### Summary of calculated volume per atom, density and formation energy in crystals that contain cobalt

Here we summarize PBE calculations in VASP of the volume per atom, density and formation energy for 10 crystals that contain cobalt. Note that the mean atomic mass comes from the formula alone, not from the calculations.

| crystal | volume per atom (Å³) | density (g/cm³) | mean atomic mass (u) | formation energy (eV/atom) |
|---|---|---|---|---|
| CoH2SeO5 (C2/c) | 11.1 | 3.6 | 24 | -0.80 |
| Ta9Co2S6 (P-62m) | 18.0 | 10.5 | 114 | -0.75 |
| Co3IrSi4 (Pm) | 12.3 | 8.1 | 60 | -0.57 |
| Co4RuSi10 (C2/m) | 13.2 | 5.2 | 41 | -0.42 |
| Cd3CoSe4 (Amm2) | 27.6 | 5.4 | 89 | -0.42 |
| FeCo2S4 (C2/m) | 14.0 | 5.1 | 43 | -0.41 |
| CoNi2RuSi8 (R-3m) | 13.6 | 5.1 | 42 | -0.38 |
| Fe2Co5NiPt8 (I-42m) | 13.6 | 15.5 | 127 | -0.08 |
| CoSb2 (Pa-3) | 20.5 | 8.2 | 101 | -0.02 |
| Al2CoCu2 (R3m) | 13.2 | 6.1 | 48 | 0.00 |

The density spans from 3.6 g/cm³ for CoH2SeO5 to 15.5 g/cm³ for Fe2Co5NiPt8. The density and the mean atomic mass tend to move in the same direction here, so crystals with a higher density generally have a higher mean atomic mass. One exception is Co4RuSi10, with a density of 5.2 g/cm³ and a mean atomic mass of 41 u, compared with FeCo2S4, with a density of 5.1 g/cm³ and a mean atomic mass of 43 u. Its density is higher, but its mean atomic mass is lower. A useful relation: density equals mean atomic mass over volume per atom. Taking the mass in u and the volume in Å³, one multiplies by 1.6605 to obtain g/cm³. Calculated with PBE, volumes are usually a bit too large. The densities are correspondingly a bit too low. Whether all of these crystals can actually be made is not something these calculations tell us. Some exist only on paper.